## Films with (11-20) faces that contain carbon: mean nearest-neighbour distance, density of states near the Fermi level and surface energy

Below are the mean nearest-neighbour distance, density of states near the Fermi level and surface energy for 18 films with (11-20) faces that contain carbon, calculated with r2SCAN as implemented in VASP.

| crystal | crystal structure | film | mean nearest-neighbour distance (Å) | DOS within 0.2 eV of the Fermi level (states/eV per atom) | surface energy (J/m²) |
|---|---|---|---|---|---|
| TaSi2C3(11-20) | P3m1 | 7.0 Å | 1.7940 | 0.33 | 1.255 |
| WSiC2(11-20) | R3m | 4.6 Å | 1.8662 | 0.43 | 2.056 |
| TaSiC2(11-20) | R3m | 4.8 Å | 1.8879 | 0.25 | 2.043 |
| ScBC(11-20) | P6_3/mmc | 8.7 Å | 1.9061 | 0.31 | 2.196 |
| Si3C(11-20) | P3m1 | 6.8 Å | 1.9677 | 0.22 | 0.926 |
| NbVCO(11-20) | R3m | 7.6 Å | 1.9883 | 0.63 | 2.534 |
| TaNbC2(11-20) | P-6m2 | 3.7 Å | 2.0533 | 0.26 | 2.283 |
| Si4C(11-20) | R3m | 7.0 Å | 2.0854 | 0.14 | 1.025 |
| V2SiC(11-20) | R-3m | 5.7 Å | 2.0925 | 0.75 | 2.366 |
| Ta2C(11-20) | CdI2 type | 4.6 Å | 2.1014 | 0.73 | 3.603 |
| TaAlSiC(11-20) | R3m | 7.6 Å | 2.1244 | 0.18 | 1.815 |
| HfNbC2(11-20) | P-6m2 | 6.4 Å | 2.1315 | 0.53 | 3.477 |
| GePb3C2(11-20) | P3m1 | 3.9 Å | 2.1351 | 0.25 | 0.315 |
| Si3Ge2C(11-20) | P3m1 | 5.5 Å | 2.1412 | 0.35 | 0.908 |
| TiNbC2(11-20) | R-3m | 4.6 Å | 2.1461 | 0.52 | 3.706 |
| ZrNbC2(11-20) | R-3m | 9.6 Å | 2.1651 | 0.36 | 3.288 |
| Zr2CN(11-20) | R-3m | 9.8 Å | 2.2260 | 0.39 | 3.190 |
| Zr2CS(11-20) | P6_3/mmc | 8.5 Å | 2.3341 | 0.48 | 2.347 |

The density of states near the Fermi level spans from 0.14 states/eV per atom for Si4C(11-20) up to 0.75 states/eV per atom for V2SiC(11-20). As a rough rule in this table, the surface energy is higher for crystals whose density of states near the Fermi level is higher, although not every pair follows it. This does not hold for Si3Ge2C(11-20) and TaSiC2(11-20): the density of states near the Fermi level of Si3Ge2C(11-20) is higher (0.35 states/eV per atom compared with 0.25 states/eV per atom), but its surface energy is lower, 0.908 J/m² against 2.043 J/m². A further case that does not fit is V2SiC(11-20) compared with TiNbC2(11-20): even with the higher density of states near the Fermi level of the two, 0.75 states/eV per atom against 0.52 states/eV per atom, V2SiC(11-20) shows a lower surface energy of 2.366 J/m², while TiNbC2(11-20) sits at 3.706 J/m².